**Formation energies for crystals of space group Imm2**

The table below gives the formation energies of 8 crystals of space group Imm2, which I calculated with PBE in CP2K. The mean atomic mass needs no calculation. I derived it from the formula of each crystal.

| crystal | mean atomic mass (u) | formation energy (eV/atom) |
|---|---|---|
| CaZrGa2Si2 | 54 | -0.383 |
| ZrNbCrN3 | 46 | -1.106 |
| ZrHfTi2O8 | 41 | -3.227 |
| Ga3AsP2 | 58 | -0.424 |
| NaLaZr2O6 | 44 | -3.169 |
| ScNb3Re2 | 116 | -0.134 |
| MnCrS2 | 43 | -0.617 |
| Ti2WMoCN | 67 | -0.625 |

Where the formation energy is higher, the mean atomic mass tends to be higher too. CaZrGa2Si2 and Ti2WMoCN go against this: CaZrGa2Si2 has the higher formation energy of the two (-0.383 eV/atom against -0.625 eV/atom), yet its mean atomic mass is lower (54 u against 67 u). There is a further exception in my results. For MnCrS2 I obtain a formation energy of -0.617 eV/atom and a mean atomic mass of 43 u, whereas for ZrNbCrN3 the values are -1.106 eV/atom and 46 u. So MnCrS2 has the higher formation energy, yet its mean atomic mass is lower than that of ZrNbCrN3. I find the largest value of formation energy for ScNb3Re2, -0.134 eV/atom, and the smallest for ZrHfTi2O8, -3.227 eV/atom. Averaged over the 4 crystals that contain zirconium, the formation energy is -1.971 eV/atom. For the rest it is -0.450 eV/atom.